## Table of minimum direct gap and effective electron mass: crystals of space group C2

The minimum direct gap and effective electron mass below were calculated for 8 crystals of space group C2 with mBJ, using VASP. Before these calculations, each structure was relaxed with PBE. The column of mean atomic mass follows directly from each formula.

| crystal | mean atomic mass (u) | minimum direct gap (eV) | electron mass (mₑ) |
|---|---|---|---|
| Al2Au2TeSe3 | 101.6 | 1.508 | 0.20 |
| GePb2O6 | 64.8 | 1.411 | 0.32 |
| Hf2GeO6 | 58.4 | 7.092 | 1.30 |
| Li2Al2TeSe3 | 54.0 | 3.621 | 0.39 |
| Si2SnS6 | 40.8 | 2.269 | 0.67 |
| B3BiO6 | 33.7 | 5.420 | 1.25 |
| Si2GeO6 | 25.0 | 7.044 | 0.66 |
| Na4ZrCO6 | 24.3 | 6.088 | 2.04 |

Minimum direct gap ranges from 1.411 eV for GePb2O6 to 7.092 eV for Hf2GeO6. By and large, the crystals with the larger effective electron mass are also those with the larger minimum direct gap. Against this tendency, the effective electron mass of B3BiO6 exceeds that of Si2GeO6 (1.25 mₑ against 0.66 mₑ), while its minimum direct gap is smaller: 5.420 eV against 7.044 eV. The 5 entries that contain oxygen average 5.411 eV in minimum direct gap, against 2.466 eV for all other entries.